Selected crystals of space group I4/mmm and their calculated density and volume per atom

For 13 crystals of space group I4/mmm, the density and volume per atom given here were obtained from calculations with r2SCAN, performed in the unnamed plane-wave code. The mean atomic mass follows from the formula of each compound and is included for reference, not as a calculated result.

\begin{tabular}{lrrr}
\hline
crystal & mean atomic mass (u) & density (g/cm³) & volume per atom (Å³) \\
\hline
HBr & 40 & 2.79 & 24.10 \\
Ni & 59 & 8.46 & 11.52 \\
NaI & 75 & 3.67 & 33.90 \\
WC2 & 69 & 12.52 & 9.19 \\
Cu & 64 & 9.19 & 11.48 \\
Cl & 35 & 2.55 & 23.09 \\
Rh & 103 & 12.45 & 13.73 \\
Mg3CdSe4 & 63 & 4.90 & 21.24 \\
Os & 190 & 21.46 & 14.72 \\
KCl & 37 & 1.97 & 31.44 \\
Na & 23 & 1.00 & 37.98 \\
As & 75 & 6.24 & 19.95 \\
ZrP3 & 46 & 4.69 & 16.29 \\
\hline
\end{tabular}

The highest density in the table belongs to Os, with 21.46 g/cm³. The lowest density is that of Na, with 1.00 g/cm³. The density and the volume per atom vary largely in opposite directions: a higher density usually coincides with a smaller volume per atom. Os and Cu do not follow the tendency. The density is 21.46 g/cm³ for Os and 9.19 g/cm³ for Cu, so higher for Os, while the volume per atom of Os (14.72 Å³) is larger than that of Cu (11.48 Å³). Os occupies more volume per atom than Cu and is nevertheless denser. The explanation lies in the mean atomic mass, which is 190 u for Os and 64 u for Cu, since density is the ratio of mean atomic mass to volume per atom.